Calculated lattice thermal conductivity at 300 K and Poisson's ratio for crystals that contain indium

Calculations with PET-OMAD-S+D3(BJ) in UPET 0.3.1 provide the lattice thermal conductivity at 300 K and Poisson's ratio of 10 crystals that contain indium, which are given in the table below.

| crystal | structure | lattice thermal conductivity at 300 K (W/(m K)) | Poisson's ratio |
|---|---|---|---|
| AlGaIn4As6 | P3m1 | 10 | 0.3113 |
| YSc2InN4 | C2/m | 10 | 0.2389 |
| InP | zinc blende | 58 | 0.3083 |
| Al2InSb2As | I-4m2 | 8 | 0.3206 |
| AlGaIn2Sb4 | R3m | 9 | 0.3027 |
| ScInN2 | I4_1/amd | 11 | 0.2458 |
| Sc2AlIn2N5 | R3m | 9 | 0.2657 |
| AlGaInAs3 | Imm2 | 14 | 0.3013 |
| LuInN2 | I4_1/amd | 6 | 0.2339 |
| Sc2Al3InN6 | P-3m1 | 15 | 0.2243 |

No clear connection between the Poisson's ratio and the lattice thermal conductivity at 300 K can be seen among these crystals. Of the crystals in the table, 5 contain nitrogen. Their mean Poisson's ratio is 0.2417, and that of the others 0.3088.